## Notes on crystals that contain phosphorus: band gaps

The table below covers 10 crystals that contain phosphorus. Its columns give the band gaps. None of these values was measured. They come from HSEsol calculations in VASP 6.6.1. The geometry of each crystal was relaxed earlier, using r2SCAN. No calculation is behind the mean atomic mass. You can read it off the formula.

| crystal | structure | band gap (eV) | mean atomic mass (u) |
|---|---|---|---|
| InP | zinc blende | 1.29 | 72.9 |
| Sn3P4 | P-43m | 1.44 | 68.6 |
| ZnSnP2 | I-42d | 1.63 | 61.5 |
| CsZn4P3 | P4/mmm | 0.80 | 60.9 |
| Be2HgP2 | P-3m1 | 0.00 | 56.1 |
| ScP | rock salt | 0.00 | 38.0 |
| Al4AsP3 | P-43m | 1.90 | 34.5 |
| AlP | WC type | 0.00 | 29.0 |
| Al2GaB3P6 | P3m1 | 1.12 | 28.5 |
| CaBe2P2 | P-3m1 | 1.32 | 24.0 |

AlP and Al2GaB3P6 have nearly the same mean atomic mass, 29.0 u and 28.5 u. Their band gap differs clearly: 0.00 eV against 1.12 eV. Sort the crystals by the mean atomic mass, and the band gap shows no clear pattern.